# Films that contain phosphorus compared by electron affinity and band gap

We calculated the electron affinity and band gap of 10 films that contain phosphorus with WC, using Quantum ESPRESSO, and list them in the table. The geometries were taken from an earlier relaxation with PBE, a method different from the one used here.

```
crystal,crystal structure,film,electron affinity (eV),band gap (eV)
AlP(110),zinc blende,5.8 Å,5.203,0.4
In2AsP(100),Pmn2_1,6.4 Å,4.498,0.6
InP(110),zinc blende,12.6 Å,4.255,0.9
Al2GaP3(11-20),P3m1,7.8 Å,4.340,1.3
Hf2P2S(10-11),P-3m1,6.2 Å,3.289,0.5
AlPO4(001),P2_1,9.0 Å,4.107,3.7
BP(110),zinc blende,11.3 Å,5.365,0.2
Al5As4P(11-20),R3m,6.0 Å,5.087,0.3
B2PN(11-20),P3m1,8.7 Å,3.939,0.8
Al3AsP2(010),Imm2,5.9 Å,5.165,0.2
```

At 5.365 eV, the electron affinity of BP(110) is the largest in the table. At the other end stands Hf2P2S(10-11), whose electron affinity of 3.289 eV is the smallest. On the whole, the electron affinity is smaller where the band gap is larger, although the rule is not strict. Al2GaP3(11-20) and Hf2P2S(10-11) provide a counterexample. The band gap of Al2GaP3(11-20) is larger (1.3 eV against 0.5 eV), but the electron affinity of Al2GaP3(11-20) is larger (4.340 eV against 3.289 eV).